**Data on density of states near the Fermi level and distance to the site's neighbours for nickel-doped crystals**

Covered here: 19 nickel-doped crystals, each with its density of states near the Fermi level and distance to the site's neighbours as calculated by PBE in the unnamed code.

\begin{tabular}{lrrrr}
\hline
crystal & crystal structure & defect & DOS within 0.4 eV of the Fermi level (states/eV per atom) & mean distance to neighbours (Å) \\
\hline
Mn2AlB2 & Cmmm & Ni-doped, cell of 25 atoms & 0.564 & 2.15 \\
VMoN2 & P6\_3/mmc & Ni-doped, cell of 32 atoms & 0.468 & 2.16 \\
BaSrSi4 & P-3m1 & Ni-doped, cell of 24 atoms & 0.382 & 2.21 \\
CuAsS & Pnma & Ni-doped, cell of 24 atoms & 0.190 & 2.23 \\
CoWP & Pnma & Ni-doped, cell of 24 atoms & 0.638 & 2.29 \\
Pd4Pt2Si2Ge & Amm2 & Ni-doped, cell of 36 atoms & 0.225 & 2.41 \\
LuRu2Si2 & I4/mmm & Ni-doped, cell of 25 atoms & 0.622 & 2.43 \\
Al5Rh2 & P6\_3/mmc & Ni-doped, cell of 28 atoms & 0.208 & 2.48 \\
Al2Ir & P4/mmm & Ni-doped, cell of 24 atoms & 0.349 & 2.57 \\
MgBe8CdCu2 & P-4m2 & Ni-doped, cell of 48 atoms & 0.156 & 2.61 \\
CaRh2 & cubic Laves & Ni-doped, cell of 24 atoms & 1.011 & 2.63 \\
Pd2SiGe & Pmc2\_1 & Ni-doped, cell of 32 atoms & 0.336 & 2.65 \\
Cu2Sb & P4/nmm & Ni-doped, −1.5\% biaxial strain in the (001) plane, cell of 24 atoms & 0.326 & 2.69 \\
NaSc2AgTe2Se2 & P4/mmm & Ni-doped, cell of 32 atoms & 0.311 & 2.69 \\
Zr5CuPb3 & P6\_3/mcm & Ni-doped, cell of 36 atoms & 0.809 & 2.73 \\
PtRu2 & Immm & Ni-doped, cell of 27 atoms & 1.006 & 2.73 \\
Zn2Al5 & C2/m & Ni-doped, cell of 35 atoms & 0.374 & 2.75 \\
In4CuAg & I422 & Ni-doped, cell of 24 atoms & 0.412 & 2.78 \\
Zr2Au & I4/mmm & Ni-doped, cell of 27 atoms & 0.688 & 3.08 \\
\hline
\end{tabular}

Here, density of states near the Fermi level and distance to the site's neighbours show no consistent connection. Values of distance to the site's neighbours range from 2.15 Å for Ni-doped Mn2AlB2 up to 3.08 Å for Ni-doped Zr2Au.